# Formation energy, density and mean nearest-neighbour distance of crystals of two elements

This table holds 14 crystals of two elements. Each row gives the formation energy, density and mean nearest-neighbour distance, calculated with LDA in SIESTA.

```
crystal            formation energy (eV/atom)  density (g/cm³)  mean nearest-neighbour distance (Å)
AuBi4 (Ccce)                            0.043             11.9                               2.9382
GaSb (rock salt)                        0.040              6.9                               2.8444
CaCl2 (fluorite)                       -2.903              2.7                               2.8186
NiAg4 (I4/m)                            0.164             10.9                               2.7298
PbSe2 (Pbcn)                           -0.268              6.8                               2.6683
YRh5 (P6/mmm)                          -0.261             10.4                               2.6343
LiSe (P6_3/mmc)                        -0.955              3.9                               2.5932
Cu3Sn (P6_3/mmc)                        0.008              9.5                               2.5593
Au4Pt (Im-3m)                           0.718             16.0                               2.5507
HgS (wurtzite)                         -0.459              8.0                               2.4974
CoSb2 (P2_1/c)                         -0.151              8.6                               2.4968
RuSe2 (CdI2 type)                      -0.173              7.7                               2.4773
Pd3Si2 (P-3m1)                         -0.499              8.6                               2.4523
Co3N4 (Fd-3m)                          -0.221              6.6                               1.8040
```

Au4Pt has the highest formation energy in the table, at 0.718 eV/atom. CaCl2 has the lowest, at -2.903 eV/atom. The table shows a trend. The density is usually higher in crystals whose formation energy is higher. YRh5 has a formation energy of -0.261 eV/atom and a density of 10.4 g/cm³. GaSb has a higher formation energy, 0.040 eV/atom. Its density, 6.9 g/cm³, is nonetheless lower. This pair goes against the trend.